Table of formation energy, volume per atom and density for crystals of space group Cm

This page collects calculated formation energy, volume per atom and density for 14 crystals of space group Cm. The calculations were carried out in GPAW 26.7.0 at the PBEsol level. Mean atomic masses are taken from the formulas and are not results of the calculations.

| crystal | mean atomic mass (u) | formation energy (eV/atom) | volume per atom (Å³) | density (g/cm³) |
|---|---|---|---|---|
| Al2B3P5 | 24.1 | -0.2844 | 14.75 | 2.7 |
| GeB12C2 | 15.1 | -0.0287 | 8.02 | 3.1 |
| Na4Sb3Br3 | 69.7 | -0.7991 | 33.10 | 3.5 |
| Al2Ga2Se3S3 | 52.7 | -0.7304 | 20.36 | 4.3 |
| Ge8TeSe2S5 | 64.2 | -0.2335 | 21.39 | 5.0 |
| AlGaInSb3 | 96.1 | -0.1039 | 30.54 | 5.2 |
| TaSi4Ge4C | 59.6 | 0.3315 | 18.91 | 5.2 |
| Ge3Sn5 | 101.4 | 0.0297 | 29.95 | 5.6 |
| Cd3HgTeS3 | 95.2 | -0.4600 | 26.91 | 5.9 |
| GeSn3C2 | 75.5 | 0.7106 | 19.43 | 6.4 |
| Sn4Pb2TeSe2S3 | 105.9 | -0.4409 | 26.31 | 6.7 |
| BiSb3Te4Se2 | 124.3 | -0.1794 | 30.35 | 6.8 |
| Ni7IrSi8 | 51.7 | -0.6037 | 12.21 | 7.0 |
| MoAsP | 67.3 | -0.4428 | 15.46 | 7.2 |

The highest formation energy in the table is found for GeSn3C2 (0.7106 eV/atom), the lowest for Na4Sb3Br3 (-0.7991 eV/atom). In this table, formation energy and mean atomic mass do not appear to be related in any clear way. The mean formation energy is 0.3378 eV/atom for the 3 crystals that contain carbon and -0.3862 eV/atom for all others. Calculations like these leave open whether all listed crystals can be made, since some of them exist only on paper.